# Crystals of space group P4/mmm and their calculated Fermi velocity and maximum atomic spin moment

The table lists the Fermi velocity and maximum atomic spin moment of 9 crystals of space group P4/mmm. All values were calculated with revPBE in GPAW 26.7.0. The crystal structures had been relaxed beforehand with a different method, PBE.

| crystal | mean Fermi velocity (×10⁵ m/s) | max. spin moment of an atom (μB) |
|---|---|---|
| AlFe2Co | 2.38 | 2.42 |
| MnFeNi2 | 3.46 | 3.25 |
| ZnFe2Co | 3.52 | 2.57 |
| Co2Cu | 2.41 | 1.79 |
| FeNi | 4.61 | 2.66 |
| GaFe2Co | 2.36 | 2.46 |
| InFe2Co | 2.41 | 2.54 |
| Fe2CoSi | 2.03 | 2.20 |
| AlFeNi2 | 3.15 | 2.76 |

Where the Fermi velocity is higher, the maximum atomic spin moment is usually larger too. Co2Cu and GaFe2Co go against this tendency. The Fermi velocity of Co2Cu is higher, at 2.41 ×10⁵ m/s against 2.36 ×10⁵ m/s. Yet its maximum atomic spin moment is smaller, at 1.79 μB against 2.46 μB. Take AlFe2Co 2.42 μB, GaFe2Co 2.46 μB, InFe2Co 2.54 μB. These crystals differ in one element only, which moves down its group. The maximum atomic spin moment rises every time. The largest maximum atomic spin moment belongs to MnFeNi2. The smallest maximum atomic spin moment belongs to Co2Cu.